This page lists the change in volume per atom and substitution energy of 11 point defects in crystals that contain silicon. I calculated all values with PBEsol in GPAW 26.7.0.

```
crystal,crystal structure,defect,change in volume (%),substitution energy (eV)
WSiGe,P4/mmm,"Al-doped, cell of 24 atoms",-0.068,-0.44
Li15Si4,I-43d,"Ge-doped, cell of 38 atoms",0.283,-0.43
Si7Ge,R3,"P-doped, −1.5% biaxial strain in the (0001) plane, cell of 32 atoms",-0.183,-0.14
NbSi2,I4/mmm,"Ge-doped, cell of 27 atoms",0.557,0.35
SiGe,Pmma,"P-doped, cell of 32 atoms",-0.635,0.38
Si4Ge5Sn,Imm2,"As-doped, cell of 30 atoms",0.061,0.61
SiGe2C,P3m1,"Mg-doped, cell of 36 atoms",-0.645,0.65
Si4Ge3C,R3m,"Co-doped, cell of 32 atoms",-2.423,0.93
HfSiC2,R3m,"Ga-doped, cell of 48 atoms",0.626,1.59
SiGeS4,I-4,"P-doped, cell of 30 atoms",-0.660,1.96
SiC,zinc blende,"B-doped, cell of 54 atoms",0.822,2.26
```

- The largest change in volume per atom in the table belongs to B-doped SiC (0.822 %), the smallest to Co-doped Si4Ge3C (-2.423 %).
- I see no clear relation between substitution energy and change in volume per atom in this table.
- For the crystals that contain germanium, 7 in all, the change in volume per atom averages -0.650 %. For the remaining ones it averages 0.572 %.

The defects are neutral, and their energies are for atoms exchanged with the pure elements.